The table holds calculated elastic constant C33, bulk modulus and elastic constant C44. It covers 10 crystals that contain strontium. The calculations used PET-OMAD-S in UPET. The mass column needs no calculation. The formula fixes it.

| crystal | structure | C33 (GPa) | mean atomic mass (u) | bulk modulus (GPa) | C44 (GPa) |
|---|---|---|---|---|---|
| K2Ba3SrCa2 | R3m | 16.03 | 82 | 10 | 2.1 |
| SrAgAs | P4_2/mmc | 41.33 | 90 | 38 | 4.5 |
| SrMg2 | P6_3/mmc | 44.44 | 45 | 24 | 11.6 |
| BaSrGa10 | P6/mmm | 83.47 | 77 | 49 | 12.2 |
| SrMg2Si2 | P-3m1 | 41.75 | 38 | 39 | 22.6 |
| BaSrCd10 | P6/mmm | 93.16 | 112 | 47 | 24.7 |
| BaSrPt2As2 | P-3m1 | 80.17 | 127 | 72 | 26.9 |
| SrIn2 | P6/mmm | 21.51 | 106 | 28 | 27.0 |
| SrNiF6 | R-3m | 149.51 | 33 | 59 | 28.1 |
| SrLaGe4 | P6/mmm | 78.03 | 86 | 53 | 29.6 |

The elastic constant C33 and the bulk modulus tend to rise together. A higher elastic constant C33 usually comes with a higher bulk modulus. Compare SrMg2 and SrAgAs. The elastic constant C33 of SrMg2 is higher: 44.44 GPa against 41.33 GPa. But its bulk modulus is lower: 24 GPa against 38 GPa. The highest bulk modulus belongs to BaSrPt2As2, at 72 GPa. The lowest bulk modulus belongs to K2Ba3SrCa2, at 10 GPa.